## A table of crystals that contain oxygen and their band gap and volume per atom

For a first look at crystals that contain oxygen, the table shows the band gap and volume per atom of 11 of them, as calculated with revPBE in VASP 6.6.1.

| crystal | structure | band gap (eV) | volume per atom (Å³) |
|---|---|---|---|
| BaNbSbO6 | P312 | 2.413 | 16.701 |
| BaSb2O6 | P-31m | 2.828 | 16.784 |
| KYHf2O6 | Amm2 | 4.060 | 14.291 |
| KHf2BiO6 | Amm2 | 3.477 | 14.683 |
| HfO2 | P4_2/nmc | 4.721 | 11.454 |
| Sr3MgNb2O9 | P-3m1 | 2.794 | 13.425 |
| Mg3VO4 | Pm-3m | 0.620 | 9.942 |
| YGaO3 | R32 | 2.941 | 12.663 |
| Y2GaInO6 | P-6m2 | 2.147 | 13.886 |
| TaSbO5 | Amm2 | 0.919 | 14.323 |
| Sr3LiTaO6 | R-3c | 3.890 | 14.887 |

The band gap does not follow the volume per atom in any clear way for these crystals. We can split the table into two groups: 3 crystals that contain antimony, with a mean volume per atom of 15.936 Å³, and the rest, with a mean of 13.154 Å³. With revPBE, calculated volumes are usually slightly too large, so the densities come out slightly too low.